Band gaps across crystals that contain niobium

For 11 crystals that contain niobium, I give the band gaps below. These are calculated values, obtained with HSEsol as implemented in the unnamed plane-wave code. The geometries come from an earlier relaxation with PBE. Mean atomic masses come from the chemical formulas and are not part of the computed results.

| crystal | structure | band gap (eV) | mean atomic mass (u) |
|---|---|---|---|
| TiNbO4 | Pmn2_1 | 0.00 | 34.13 |
| NbWO4 | P-42_1m | 0.00 | 56.79 |
| Y2HfNbO7 | Cm | 0.00 | 51.02 |
| TiNb2CrN4 | P2/m | 0.00 | 42.71 |
| Nb2S5 | Cmmm | 0.00 | 49.44 |
| NaNbO3 | cubic perovskite | 2.82 | 32.78 |
| NbAu3Se2S2 | Cmm2 | 1.23 | 113.23 |
| NbN | I4_1md | 0.96 | 53.46 |
| NbAu3SeS3 | R3m | 1.26 | 107.37 |
| NaNbO3 | R3c | 4.15 | 32.78 |
| Lu4NbAlO10 | Cc | 4.98 | 61.23 |

There is no evident trend connecting the mean atomic mass with the band gap in these data.